In a series of VASP calculations with PBEsol, the electron affinity and minimum direct gap were determined for 12 films that contain phosphorus, and the table summarizes the outcome.

| crystal | crystal structure | film | electron affinity (eV) | minimum direct gap (eV) |
|---|---|---|---|---|
| InP(110) | zinc blende | 4.2 Å | 3.680 | 1.857 |
| AlGaIn2P4(010) | Cm | 8.0 Å | 3.857 | 1.841 |
| Ga3In2As4P(11-20) | R3m | 4.1 Å | 3.693 | 1.748 |
| AlIn4Sb2P3(010) | R3m | 4.3 Å | 3.666 | 1.700 |
| In3SbAsP(11-20) | P3m1 | 4.3 Å | 3.661 | 1.637 |
| AlIn2P3(100) | I-4m2 | 8.1 Å | 4.156 | 1.559 |
| Ga2In2SbAsP2(11-20) | – | 8 Å, Sb at the surface | 3.777 | 1.463 |
| Ga2In2As3P(010) | Cm | 8.2 Å | 3.953 | 1.147 |
| In6AsP5(010) | Cm | 12.5 Å | 4.159 | 0.949 |
| Mg3P2(11-20) | P-3m1 | 6.2 Å | 4.002 | 0.660 |
| Al3AsPN(11-20) | P3m1 | 5.5 Å | 4.652 | 0.637 |
| CdSnP2(11-20) | P3m1 | 6.2 Å | 5.137 | 0.461 |

The minimum direct gap of InP(110), 1.857 eV, is the largest in the set, whereas that of CdSnP2(11-20), 0.461 eV, is the smallest. Crystals with a larger minimum direct gap tend to have a smaller electron affinity, although the trend is not strict. One pair that departs from this trend is AlGaIn2P4(010) and In3SbAsP(11-20). Although the minimum direct gap of AlGaIn2P4(010) is larger (1.841 eV compared with 1.637 eV), its electron affinity of 3.857 eV is larger than the 3.661 eV found for In3SbAsP(11-20). The same kind of deviation also occurs for AlIn2P3(100) relative to Ga2In2As3P(010), where a larger minimum direct gap (1.559 eV versus 1.147 eV) is accompanied by an electron affinity that is larger (4.156 eV versus 3.953 eV). For the 9 crystals that contain indium, the mean minimum direct gap is 1.545 eV, and for all other crystals in the table it is 0.586 eV.